### Computed band gaps: crystals that contain indium

For 9 crystals that contain indium, band gaps were calculated with LAK, using VASP. The structures used here are PBE relaxations. Mean atomic mass is fixed by the formula, so it is not a result of these calculations.

```
crystal        structure  band gap (eV)  mean atomic mass (u)
InBAs2             P-4m2           0.21                    69
Lu2In3Sn3           Pmm2           0.00                   131
GaInP2            Pmc2_1           1.75                    62
Al3In3Co2CuAu         Pm           0.00                    80
In4AsN3             Amm2           0.00                    72
ScInO3               R32           3.62                    42
Sc3InN4             R-3m           1.28                    38
InTe              I4/mcm           0.35                   121
In2Ag             P6/mmm           0.00                   113
```

The mean atomic mass and the band gap tend to move in opposite directions: a higher mean atomic mass mostly comes with a smaller band gap. InTe does not fit this trend. Its mean atomic mass is higher than that of In4AsN3 (121 u against 72 u), yet its band gap is larger (0.35 eV against 0.00 eV).